**Crystals of three elements: band gap and maximum atomic spin moment**

Calculations with VASP 6.6.1 at the HSE06 level have now been completed for 14 crystals of three elements, and the table gives their band gap and maximum atomic spin moment. All structures come from an earlier relaxation with PBEsol. Unlike the other columns, the mean atomic mass comes from the formula and not from the calculations.

| crystal | structure | band gap (eV) | max. spin moment of an atom (μB) | mean atomic mass (u) |
|---|---|---|---|---|
| MnBi2Se4 | C2/m | 1.176 | 4.45 | 113 |
| Gd2Se2O | Pnma | 2.310 | 6.86 | 98 |
| CrGeTe2 | Pnnm | 0.000 | 3.96 | 95 |
| CrGe2Se3 | Immm | 0.000 | 3.83 | 72 |
| KFeSe2 | C2/c | 1.940 | 3.52 | 63 |
| MgMn3Se4 | P-4m2 | 3.299 | 4.38 | 63 |
| SrRuO3 | cubic perovskite | 0.000 | 1.38 | 47 |
| MnZnS2 | Cm | 3.209 | 4.35 | 46 |
| ZnCr2S4 | spinel | 1.532 | 3.07 | 43 |
| TiInF4 | P-43m | 0.460 | 0.91 | 40 |
| NaCrS2 | R-3m | 2.470 | 3.04 | 35 |
| MgCo2O3 | P3m1 | 2.219 | 2.66 | 32 |
| MgNiO2 | R-3m | 4.823 | 1.69 | 29 |
| Na2MnF6 | Fm-3m | 5.440 | 2.88 | 24 |

Crystals with a larger maximum atomic spin moment mostly have a higher mean atomic mass as well, though not in every case. Against this trend, NaCrS2 has a larger maximum atomic spin moment than SrRuO3 (3.04 μB and 1.38 μB), but its mean atomic mass of 35 u is lower than the 47 u of SrRuO3.

Of the crystals listed, 5 contain selenium. Their mean maximum atomic spin moment is 4.61 μB, while the remaining ones average 2.66 μB. Similar maximum atomic spin moments do not mean similar mean atomic masses, as MnBi2Se4 and MgMn3Se4 show with 4.45 μB and 4.38 μB against 113 u and 63 u. Among these crystals, Gd2Se2O has the largest maximum atomic spin moment (6.86 μB) and TiInF4 the smallest (0.91 μB).